**Distance to the site's neighbours and change in volume per atom of point defects in crystals that contain platinum**

The following table gives calculated distance to the site's neighbours and change in volume per atom for 14 point defects in crystals that contain platinum. The calculations used PBEsol and were carried out in the unnamed plane-wave code.

```
crystal        crystal structure                      defect  mean distance to neighbours (Å)  change in volume (%)
Ti2Al2Cu2PtIr              P-4m2  Si-doped, cell of 32 atoms                             2.60                −0.432
Ti2GaPt2Sb                 I-42d  Nb-doped, cell of 24 atoms                             2.88                 0.543
NiPt3Si4                  P2_1/m                    12.5% Cu                             2.55                −0.922
Ni6Pt                       R-3m                    4.17% Pd                             2.54                 1.384
NiPt3SiGe3                    Pm                    8.33% Pd                             2.70                −0.051
MnPt3                 Cu3Au type                    11.1% Co                             2.72                −0.219
PdPtSiGe                  P2_1/m  Bi-doped, cell of 32 atoms                             2.83                 2.789
In2Pt               antifluorite                    6.25% Ga                             2.67                −1.122
PaPt3                   P6_3/mmc  Zr-doped, cell of 24 atoms                             2.88                −1.485
PdPt3Si4                      Pm  Sb-doped, cell of 32 atoms                             2.74                 2.370
Cs2PtIBr3                   Amm2  Te-doped, cell of 28 atoms                             2.52                 0.375
Ga3Pt2                     P-3m1                    11.1% Cd                             2.73                 2.116
Ni3PtSi3Ge                    Pm                    8.33% Pd                             2.58                 1.408
AlPt3                 Cu3Au type  Cd-doped, cell of 32 atoms                             2.80                 1.080
```

The distance to the site's neighbours and the change in volume per atom of these crystals do not follow each other in any clear way.